### Maximum shift of a host atom and outward shift of the neighbours of point defects in crystals that contain lead

For 14 point defects in crystals that contain lead we calculated maximum shift of a host atom and outward shift of the neighbours with PBEsol, using VASP 6.6.1, and collected the results in the table.

| crystal | crystal structure | defect | max. shift of a host atom (Å) | mean outward shift of neighbours (Å) |
|---|---|---|---|---|
| SnPb3Te4 | Pm-3m | Pb vacancy, cell of 31 atoms | 0.05 | -0.02 |
| SiGe2Pb | P3m1 | Si-on-Ge antisite (next to 3 Ge and 1 Pb), cell of 32 atoms | 0.05 | -0.04 |
| Pb5Te2Se3 | R-3m | Pb-on-Te antisite, cell of 30 atoms | 0.06 | -0.02 |
| PbS | rock salt | Pb vacancy, cell of 31 atoms | 0.07 | 0.05 |
| Pb5Se3S2 | C2/m | Pb-on-Se antisite (site 1 of 2), cell of 30 atoms | 0.11 | 0.06 |
| Cd2Pb3Te2S3 | Cm | Pb-on-Cd antisite (next to 6 Te), cell of 30 atoms | 0.14 | 0.13 |
| Si4Ge5Pb | I-4 | Pb-on-Ge antisite (next to 4 Si), cell of 30 atoms | 0.18 | 0.18 |
| Rh3Pb2Se2 | R-3m | Rh-on-Pb antisite (8-fold site), cell of 28 atoms | 0.19 | -0.07 |
| Pb6Te2Se3S | Pm | Se-on-Pb antisite (site 6 of 6), cell of 24 atoms | 0.41 | -0.09 |
| RuPbO4 | P-42_1m | Pb-on-Ru antisite, cell of 24 atoms | 0.52 | 0.19 |
| HfTi4Pb5O15 | Cm | Ti-on-Pb antisite (site 2 of 5), cell of 25 atoms | 0.56 | -0.10 |
| SiPbC2 | P3m1 | Si vacancy (site 2 of 3), cell of 35 atoms | 0.65 | 0.42 |
| Ge3PbO8 | Immm | O vacancy (site 1 of 3), cell of 23 atoms | 0.86 | -0.04 |
| GePb | zinc blende | Pb vacancy, cell of 31 atoms | 0.90 | -0.90 |

Sorting the crystals by maximum shift of a host atom leaves the outward shifts of the neighbours without a clear trend. Averaged over the 3 crystals that contain oxygen, the maximum shift of a host atom is 0.65 Å, against 0.26 Å for the rest.